For 10 phosphorus-doped crystals that contain nitrogen, we calculated the gap between filled and empty levels, change in volume per atom and distance to the site's neighbours with PBE, using VASP 6.6.1, and the results are collected in the table below.

```
crystal  crystal structure                     defect  gap between filled and empty levels (eV)  change in volume (%)  mean distance to neighbours (Å)
GaN            zinc blende  P-doped, cell of 32 atoms                                      1.15                   4.0                           2.2358
In4AsN3              P-43m  P-doped, cell of 32 atoms                                      0.00                   3.0                           2.5677
GaAlN2                 R3m  P-doped, cell of 28 atoms                                      2.08                   4.8                           2.2228
Al2GaN3               P3m1  P-doped, cell of 48 atoms                                      1.68                   2.9                           2.1840
AlGa2N3                 Cm  P-doped, cell of 36 atoms                                      1.85                   3.8                           2.2228
NiN2O6                Pa-3  P-doped, cell of 36 atoms                                      1.45                   3.6                           1.4862
BN                wurtzite  P-doped, cell of 36 atoms                                      4.23                   5.1                           1.7927
InN               wurtzite  P-doped, cell of 36 atoms                                      0.00                   2.9                           2.4609
InAlN2                  Cm  P-doped, cell of 36 atoms                                      0.64                   3.3                           2.3566
AlN               wurtzite  P-doped, cell of 36 atoms                                      3.05                   4.1                           2.2115
```

The distance to the site's neighbours ranges from 1.4862 Å for P-doped NiN2O6 up to 2.5677 Å for P-doped In4AsN3. As a rule, though not without exceptions, a larger distance to the site's neighbours goes along with a smaller gap between filled and empty levels in this set. The trend does not hold for P-doped GaAlN2 and P-doped NiN2O6. Although the distance to the site's neighbours of P-doped GaAlN2, 2.2228 Å, is larger than that of P-doped NiN2O6, 1.4862 Å, its gap between filled and empty levels is larger, at 2.08 eV against 1.45 eV. Of the entries, 3 crystals contain indium, and their mean distance to the site's neighbours is 2.4617 Å, whereas the remaining crystals average 2.0508 Å. With an almost equal distance to the site's neighbours, 2.2358 Å for P-doped GaN and 2.2115 Å for P-doped AlN, the two crystals still differ clearly in their gap between filled and empty levels: 1.15 eV against 3.05 eV.